Elastic constant C44, bulk modulus and formation energy for a set of crystals of four elements

For 8 crystals of four elements, elastic constant C44, bulk modulus and formation energy were computed at the MACE-MPA-0 level using MACE 0.3.16 and are summarized in the table.

```
crystal              C44 (GPa)  bulk modulus (GPa)  formation energy (eV/atom)
MnAlCoSi (F-43m)           116               184.4                      -0.447
Mn3Al5CdCu3 (P4mm)          83               103.6                      -0.185
YSc2In2N5 (R-3m)            82               158.5                      -0.986
Ba3Zr2TaO9 (P4/mmm)         72               152.4                      -3.260
Li2NbOsS6 (R-3)             26                59.7                      -0.574
KBa2BrO6 (Fm-3m)            26                72.2                      -1.431
Cr2AlSbSe6 (R3)             20                43.4                      -0.509
BaLiPdH3 (P6_3/mmc)          7                44.3                      -0.469
```

The highest bulk modulus is found for MnAlCoSi, the lowest bulk modulus for Cr2AlSbSe6. The data show a general trend of elastic constant C44 rising with bulk modulus. For YSc2In2N5 and Mn3Al5CdCu3 the trend does not hold: YSc2In2N5 has the higher bulk modulus (158.5 GPa, 103.6 GPa for Mn3Al5CdCu3), and its elastic constant C44 of 82 GPa is lower than the 83 GPa of Mn3Al5CdCu3.